Calculations with TPSS in VASP 6.6.1 provided the formation energy, Young's modulus, mean nearest-neighbour distance and band gap of the 7 crystals of two elements collected in the following table.

| crystal | structure | formation energy (eV/atom) | Young's modulus (GPa) | mean nearest-neighbour distance (Å) | band gap (eV) |
|---|---|---|---|---|---|
| InAs | zinc blende | -0.21 | 64.2 | 2.6691 | 0.000 |
| AlSb | wurtzite | -0.13 | 73.3 | 2.6853 | 1.125 |
| AlSb | zinc blende | -0.13 | 74.5 | 2.6881 | 1.322 |
| AlAs | zinc blende | -0.49 | 102.8 | 2.4714 | 1.540 |
| WS3 | ReO3 type | 0.06 | 111.7 | 2.3391 | 0.000 |
| WO3 | ReO3 type | -2.05 | 328.1 | 1.9153 | 0.511 |
| HfN | rock salt | -1.85 | 409.2 | 2.2633 | 0.000 |

As a rule, though with some deviations, the crystals whose Young's modulus is higher are those whose mean nearest-neighbour distance is smaller. One deviation concerns AlSb (zinc blende) and InAs. The Young's modulus is higher for AlSb (zinc blende), at 74.5 GPa against 64.2 GPa, but the mean nearest-neighbour distance of AlSb (zinc blende), 2.6881 Å, is larger than that of InAs, 2.6691 Å. The values of the Young's modulus span the interval between 64.2 GPa, found for InAs, and 409.2 GPa, found for HfN.